# A table of maximum atomic spin moments for crystals that contain niobium

Using r2SCAN in GPAW 26.7.0, we calculated the maximum atomic spin moments of 10 crystals that contain niobium, and the results are listed below. Before these calculations, the crystal structures were relaxed with PBEsol. Unlike the other columns, the mean atomic mass comes straight from the formula rather than from the calculations.

```
crystal,max. spin moment of an atom (μB),mean atomic mass (u)
NbCrO4 (Cmmm),2.677,34.8
NbCrO4 (I-4m2),2.709,34.8
NbFeO4 (Cmmm),4.098,35.5
NbFeSn2O6 (P4/mmm),3.982,48.2
Ba2NbFeO6 (P4/mmm),3.935,51.9
NbMn2Al (Heusler),2.371,57.4
NbFe3 (Cu3Au type),1.971,65.1
Nb3Co3SiGe2 (P-62m),0.761,69.9
NbFe (CsCl type),1.655,74.4
TaNbFe6 (P4/mmm),1.968,76.1
```

Crystals with a larger maximum atomic spin moment tend to have a lower mean atomic mass, though there are exceptions. Exceptions exist. Take NbFeSn2O6: its maximum atomic spin moment, 3.982 μB, is larger than that of NbCrO4 (Cmmm), 2.677 μB. Yet its mean atomic mass, 48.2 u, is higher than that of NbCrO4 (Cmmm), 34.8 u. The same happens with TaNbFe6 and Nb3Co3SiGe2: TaNbFe6 has a larger maximum atomic spin moment than Nb3Co3SiGe2 (1.968 μB vs. 0.761 μB) but a higher mean atomic mass (76.1 u vs. 69.9 u). The largest maximum atomic spin moment in the table belongs to NbFeO4 (4.098 μB). The smallest maximum atomic spin moment belongs to Nb3Co3SiGe2 (0.761 μB).